For 7 films with (11-20) faces that contain sulfur we calculated the ionisation energy, electron affinity and minimum direct gap with HSE06@PBE in GPAW, and the table collects the results. These calculations use structures that were relaxed with a different method, r2SCAN.

| crystal | crystal structure | film | ionisation energy (eV) | electron affinity (eV) | minimum direct gap (eV) |
|---|---|---|---|---|---|
| CsLuS2(11-20) | R-3m | 7.9 Å | 4.92 | 1.49 | 3.437 |
| KInS2(11-20) | R-3m | 3.9 Å | 5.98 | 2.41 | 3.746 |
| HgPbS2(11-20) | R3m | 4.1 Å | 5.74 | 3.02 | 2.927 |
| PbS(11-20) | P6_3mc | 8.2 Å | 5.00 | 3.33 | 2.022 |
| MgCdS2(11-20) | R3m | 8.1 Å | 6.96 | 3.59 | 3.362 |
| Zn2CdSeS2(11-20) | P3m1 | 5.9 Å | 6.58 | 3.60 | 2.977 |
| Cd2SeS(11-20) | P3m1 | 8.4 Å | 6.58 | 4.06 | 2.522 |

In general, a higher ionisation energy comes with a larger electron affinity in this table, with some exceptions. One pair that breaks the pattern is KInS2(11-20) and PbS(11-20). The ionisation energy of KInS2(11-20) is 5.98 eV and that of PbS(11-20) is 5.00 eV, yet the electron affinity of KInS2(11-20), 2.41 eV, is smaller than the 3.33 eV of PbS(11-20). If we split the table, the 3 crystals that contain cadmium average 6.71 eV in ionisation energy, and the others average 5.41 eV. If you scan the ionisation energy column, the top value belongs to MgCdS2(11-20) with 6.96 eV and the bottom value to CsLuS2(11-20) with 4.92 eV. CsLuS2(11-20) (4.92 eV) and PbS(11-20) (5.00 eV) are close in ionisation energy. In electron affinity they are clearly apart, at 1.49 eV and 3.33 eV.